Here you will find 17 point defects in crystals that contain nitrogen, each with its gap between filled and empty levels and maximum atomic spin moment. None of these values are measured. They come from HSE06@PBE calculations run in GPAW 26.7.0. The atomic positions and cell shapes were taken from a prior relaxation with PBE.

```
crystal     crystal structure                                                                               defect  gap between filled and empty levels (eV)  max. spin moment of an atom (μB)
Al3InN4                 P-43m                                                     N interstitial, cell of 33 atoms                                       2.1                              0.15
Li16Nb2N8O                R-3                                                     N interstitial, cell of 28 atoms                                       1.9                              0.17
Si4GeSnN8                  Pm                                     N-on-Si antisite (site 4 of 4), cell of 28 atoms                                       1.6                              0.20
AlBN2                      Cm  Al vacancy (5-fold site), −0.5% biaxial strain in the (001) plane, cell of 31 atoms                                       1.6                              0.27
GeSn2N4                    Pm                                                            C-doped, cell of 28 atoms                                       1.4                              0.25
Na3BN2                 P2_1/c                                                     B interstitial, cell of 25 atoms                                       1.4                              0.08
BaSiN2                   Cmce                                                            C-doped, cell of 32 atoms                                       1.4                              0.18
InAlN2                   P3m1                                                     N interstitial, cell of 37 atoms                                       1.2                              0.22
MgSiN2                 Pna2_1                                            N vacancy (site 2 of 2), cell of 31 atoms                                       1.2                              0.14
Si5GeN8                   I-4                                  N vacancy (next to 1 Ge and 2 Si), cell of 27 atoms                                       1.0                              0.17
Si2GeN4                    Cc                                            N vacancy (site 1 of 4), cell of 27 atoms                                       1.0                              0.21
Hf3Si3N8                   R3                                                           Ge-doped, cell of 28 atoms                                       0.8                              0.11
ZnSiN2                    R3m                                           N vacancy (next to 1 Si), cell of 27 atoms                                       0.8                              0.14
SiGeN2O                    Cm                                                         Ge vacancy, cell of 29 atoms                                       0.8                              0.39
Al2InN3                    Cm                                           Al vacancy (site 2 of 4), cell of 35 atoms                                       0.5                              0.23
Al3Ga2InN6                 Cm                                           Al vacancy (site 1 of 3), cell of 35 atoms                                       0.5                              0.23
Al2Ga3InN6                 Cm                                           Al vacancy (site 1 of 2), cell of 35 atoms                                       0.4                              0.23
```

Within this set, there is no clear link between maximum atomic spin moment and gap between filled and empty levels.